The table lists the mean nearest-neighbour distance, electronic permittivity and minimum optical phonon frequency of 9 crystals that contain zirconium, calculated with r2SCAN in the unnamed code. The mean atomic mass was obtained from the formula of each crystal, not calculated.

| crystal | mean atomic mass (u) | mean nearest-neighbour distance (Å) | electronic relative permittivity | min. optical phonon at Γ (cm⁻¹) |
|---|---|---|---|---|
| ZrZnF6 (R-3) | 34 | 2.0157 | 2.22 | 81 |
| ZrTi3O8 (Pm) | 30 | 1.8570 | 3.73 | 27 |
| ZrO2 (C2/m) | 41 | 2.0062 | 4.01 | 99 |
| ZrZnO3 (R-3) | 41 | 2.0390 | 4.52 | 124 |
| Ba2ZrPbO6 (Fm-3m) | 67 | 2.2742 | 4.73 | -79 |
| ZrO2 (fluorite) | 41 | 2.2037 | 5.32 | 243 |
| ZrHf2Pb3O9 (Pmm2) | 81 | 2.1349 | 5.51 | -62 |
| ZrSe2 (I-42d) | 83 | 2.5386 | 5.73 | 49 |
| ZrTiCo2P2 (P-4m2) | 53 | 2.3913 | 16.90 | 165 |

The electronic permittivity is highest for ZrTiCo2P2, at 16.90, and lowest for ZrZnF6, at 2.22. Crystals with a higher electronic permittivity tend to have a larger mean nearest-neighbour distance as well. ZrHf2Pb3O9 runs against this trend: its electronic permittivity is higher than that of Ba2ZrPbO6 (5.51 against 4.73), yet its mean nearest-neighbour distance is smaller (2.1349 Å against 2.2742 Å). Imaginary frequencies appear in the table with a negative sign. A structure with such a mode is not stable in the form computed. Such calculations leave open whether all of these crystals can be made. Several are so far only on paper.